Debye temperature, maximum zone-centre phonon frequency without LO shift, density and shear modulus for a set of crystals that contain indium

Below are 19 crystals that contain indium. Their Debye temperature, maximum zone-centre phonon frequency without LO shift, density and shear modulus were calculated using PET-OMAD-S as implemented in UPET 0.3.1.

| crystal | elastic Debye temperature (K) | max. phonon at Γ, no LO shift (cm⁻¹) | density (g/cm³) | shear modulus (GPa) |
|---|---|---|---|---|
| Sc4AlInN6 (C2/m) | 751.0 | 634.4 | 5.1 | 130.9 |
| YSc2InN4 (I4/mmm) | 636.2 | 546.2 | 5.9 | 116.7 |
| LaIn2N3 (P-3m1) | 474.0 | 570.7 | 8.0 | 96.0 |
| YScIn2N4 (P2/m) | 522.5 | 591.0 | 6.9 | 92.9 |
| In6MoO12 (R-3) | 441.5 | 764.5 | 6.9 | 64.8 |
| In2B3P5 (Imm2) | 504.5 | 685.6 | 4.3 | 63.9 |
| YGa4InN6 (Cm) | 459.0 | 692.8 | 6.0 | 63.3 |
| YScIn4N6 (Cm) | 348.1 | 569.8 | 6.0 | 40.5 |
| InCu3 (Cu3Au type) | 287.8 | 200.1 | 9.3 | 39.2 |
| AlGaIn4P6 (Cm) | 324.6 | 400.4 | 4.4 | 33.9 |
| GaIn3P4 (P-4m2) | 307.7 | 336.5 | 4.7 | 33.2 |
| AlIn2AsP2 (I-4m2) | 300.4 | 392.8 | 4.5 | 30.6 |
| LiYInP2 (Pmmm) | 312.8 | 407.4 | 4.9 | 30.2 |
| Ga2In3As5 (Cm) | 253.8 | 244.0 | 5.5 | 28.1 |
| InBSb2 (P-4m2) | 239.3 | 489.6 | 6.1 | 27.0 |
| AlIn2BSb4 (Cm) | 225.1 | 473.0 | 5.5 | 23.5 |
| AlIn2SbAs2 (I-4m2) | 231.2 | 325.3 | 5.2 | 23.2 |
| InB4Sb5 (R3m) | 231.1 | 610.3 | 6.2 | 22.1 |
| KInTe2 (I4/mcm) | 148.8 | 183.2 | 5.1 | 10.7 |

Sc4AlInN6 has the highest Debye temperature in the table (751.0 K), and KInTe2 the lowest Debye temperature (148.8 K). In most cases a crystal with a higher Debye temperature also has a higher shear modulus.

The tendency does not hold for LiYInP2 against InCu3: the Debye temperature is higher for LiYInP2 (312.8 K against 287.8 K), whereas its shear modulus is lower (30.2 GPa against 39.2 GPa). The 4 crystals that contain scandium have a mean Debye temperature of 564.5 K, against 316.1 K for the rest.